# Films that contain silicon: minimum direct gap, ionisation energy and electron affinity

We list 17 films that contain silicon in the table below. Each row shows the minimum direct gap, ionisation energy and electron affinity of one crystal. These values were computed with PBE0@PBE in GPAW. All structures had already been relaxed with PBE. This is a different method from the one used for the values.

| crystal | crystal structure | film | minimum direct gap (eV) | ionisation energy (eV) | electron affinity (eV) |
|---|---|---|---|---|---|
| SiO2(110) | I-42d | 10.7 Å | 6.35 | 9.973 | 3.66 |
| HfSiO4(110) | I4_1/amd | 7.0 Å | 6.74 | 9.512 | 2.77 |
| ZrSiO4(110) | I4_1/amd | 9.4 Å | 7.06 | 9.475 | 2.44 |
| LaNbSi2O8(100) | I-4m2 | 10.4 Å | 5.08 | 8.497 | 3.50 |
| SiGeN2O(100) | P2_1 | 14.5 Å | 5.24 | 8.137 | 3.02 |
| NbSi2BiO8(100) | I-4m2 | 6.9 Å | 4.49 | 7.925 | 3.46 |
| Y2Si2O7(110) | C2/m | 5.4 Å | 6.15 | 7.824 | 1.70 |
| MgSiO3(10-11) | R-3 | 8.0 Å | 5.59 | 7.264 | 1.68 |
| SiSe2(110) | I-42d | 8.0 Å | 3.57 | 7.243 | 3.69 |
| Si2GeN4(010) | P2_1/m | 4.5 Å | 2.65 | 7.164 | 4.64 |
| ZnSiN2(11-20) | P3m1 | 6.1 Å | 3.40 | 6.780 | 3.38 |
| SiC(10-10) | P6_3mc | 5.4 Å, H-capped | 4.88 | 6.094 | 1.21 |
| MgSiN2(11-20) | P3m1 | 9.3 Å | 3.73 | 6.030 | 2.30 |
| Si5Ge(11-20) | P3m1 | 3.9 Å, H-capped | 3.51 | 5.857 | 2.34 |
| SiGe(110) | zinc blende | 21.8 Å, H-capped | 2.13 | 5.144 | 3.12 |
| Si3Ge(11-20) | P3m1 | 15.6 Å, H-capped | 2.42 | 5.085 | 2.99 |
| SiGe6(001) | C2/m | 9.2 Å, H-capped | 2.36 | 5.058 | 3.05 |

The largest minimum direct gap belongs to ZrSiO4(110). The smallest minimum direct gap belongs to SiGe(110). The table shows a tendency. The ionisation energy mostly grows with the minimum direct gap. Y2Si2O7(110) and LaNbSi2O8(100) form an exception. Y2Si2O7(110) has the larger minimum direct gap of the two, with 6.15 eV against 5.08 eV. Its ionisation energy, however, is lower, with 7.824 eV against 8.497 eV. Another counterexample involves SiC(10-10) and SiSe2(110). Of the two, SiC(10-10) has the larger minimum direct gap: 4.88 eV, while SiSe2(110) has 3.57 eV. Still, SiC(10-10) has an ionisation energy of 6.094 eV, which is lower than the 7.243 eV of SiSe2(110). Of the crystals in the table, 8 contain oxygen. For these, the minimum direct gap averages 5.84 eV. For the rest, it averages 3.18 eV.